Computed values for crystals of three elements: maximum zone-centre phonon frequency without LO shift and Debye temperature

Calculations with PET-MAD-S 1.6 in UPET 0.3.1 give the maximum zone-centre phonon frequency without LO shift and Debye temperature of the 10 crystals of three elements listed in the table below.

| crystal | structure | max. phonon at Γ, no LO shift (cm⁻¹) | elastic Debye temperature (K) |
|---|---|---|---|
| LaYSb2 | P4/mmm | 147.6 | 236 |
| TaNbRu2 | P4/mmm | 192.7 | 267 |
| Cu2AgPt | I4/mmm | 213.9 | 265 |
| TaW2Mo2 | Cm | 227.6 | 338 |
| TiIr2W | P4/mmm | 269.9 | 315 |
| TiTaAl4 | Amm2 | 363.6 | 486 |
| AlWS4 | C2/m | 446.8 | 366 |
| Sc4InN5 | I4/m | 547.7 | 754 |
| Hf2SiC | Pmn2_1 | 599.5 | 389 |
| MoGeC2 | R3m | 656.5 | 526 |

On the whole, the Debye temperature is higher where the maximum zone-centre phonon frequency without LO shift is higher. This is a tendency, not a strict law. The tendency does not hold for Cu2AgPt and TaNbRu2. Here the crystal with the higher maximum zone-centre phonon frequency without LO shift, Cu2AgPt (213.9 cm⁻¹ against 192.7 cm⁻¹), has the lower Debye temperature: 265 K against 267 K. The highest Debye temperature in the table belongs to Sc4InN5 (754 K), the lowest to LaYSb2 (236 K).